I used VASP 6.6.1 with PBEsol to calculate the substitution energy, change in volume per atom and distance to the site's neighbours for 11 point defects in crystals that contain phosphorus. The table gives the values I obtained.

| crystal | crystal structure | defect | substitution energy (eV) | change in volume (%) | mean distance to neighbours (Å) |
|---|---|---|---|---|---|
| TaNb3P4 | C2 | Pb-doped, cell of 32 atoms | 4.71 | 2.410 | 2.70 |
| AgP2 | P2_1/c | Sn-doped, cell of 24 atoms | 0.74 | 2.731 | 2.66 |
| LiMgP | half-Heusler | As-doped, cell of 48 atoms | 0.11 | 0.577 | 2.63 |
| Nb6As5P | C2 | Ge-doped, cell of 36 atoms | 0.90 | 0.021 | 2.63 |
| Al4As3P | R3m | Sn-doped, +3% biaxial strain in the (0001) plane, cell of 32 atoms | 1.38 | 0.173 | 2.62 |
| NaCdP | P6_3mc | In-doped, cell of 24 atoms | 0.33 | -0.278 | 2.60 |
| In3P2N | Pm | Ge-doped, cell of 24 atoms | 0.69 | 5.445 | 2.58 |
| Al3AsPN | Imm2 | Sn-doped, cell of 30 atoms | 1.67 | 1.894 | 2.51 |
| InPd5P | P4/mmm | S-doped, cell of 28 atoms | 1.30 | 0.304 | 2.42 |
| NbP2O7 | Pa-3 | Bi-doped, cell of 40 atoms | 1.57 | 0.974 | 2.33 |
| LiFeP | P4/nmm | As-doped, cell of 24 atoms | 0.72 | 1.140 | 2.30 |

At the top of the range for change in volume per atom is Ge-doped In3P2N with 5.445 %, and at the bottom is In-doped NaCdP with -0.278 %. The substitution energy and the change in volume per atom do not seem to be related in any clear way here. All defects I considered are neutral. Their energies refer to atoms exchanged with the pure elements.